The electron affinity, ionisation energy and surface energy in the following table were computed in the unnamed code with r2SCAN, for 14 films with (001) faces.

```
crystal       crystal structure    film  electron affinity (eV)  ionisation energy (eV)  surface energy (J/m²)
BaO2(001)                I4/mmm  13.7 Å                     1.8                    4.59                    0.3
Ga2O3(001)                 C2/m  22.6 Å                     5.3                    7.06                    1.3
SiO2(001)                rutile   9.4 Å                     3.7                    7.01                    2.9
TiO2(001)                rutile   5.8 Å                     4.0                    7.13                    1.2
GeO2(001)              P4_12_12   7.2 Å                     5.5                    8.33                    1.7
HfTe2(001)                Fd-3m   8.4 Å                     4.9                    5.22                    0.4
MgH2(001)                rutile   9.0 Å                     1.7                    5.74                    0.8
ScN(001)              rock salt  11.2 Å                     3.3                    3.67                    1.4
Mg4VO5(001)                I4/m   8.5 Å                     1.4                    1.85                    1.1
ScVO4(001)               I4_1/a   5.3 Å                     4.8                    8.18                    0.7
LiCu2F5(001)               Cmcm   9.7 Å                     7.0                    7.80                    0.4
Rh2WO6(001)            P4_2/mnm  18.0 Å                     4.2                    4.30                    1.6
PbS(001)              rock salt  14.8 Å                     3.3                    4.43                    0.2
CaBr2(001)               rutile   8.8 Å                     1.9                    6.93                    0.3
```

Crystals with a higher ionisation energy mostly have a larger electron affinity as well. CaBr2(001) and Rh2WO6(001) go against this. The ionisation energy of CaBr2(001) is higher (6.93 eV against 4.30 eV), but its electron affinity is smaller than that of Rh2WO6(001) (1.9 eV against 4.2 eV). Of MgH2(001) and ScN(001), MgH2(001) has the higher ionisation energy, 5.74 eV to 3.67 eV, and still its electron affinity (1.7 eV) is smaller than that of ScN(001) (3.3 eV). So this pair breaks the tendency too. With ionisation energies of 7.06 eV and 6.93 eV, Ga2O3(001) and CaBr2(001) hardly differ in this respect. In electron affinity, though, they are clearly apart: 5.3 eV for Ga2O3(001) and 1.9 eV for CaBr2(001).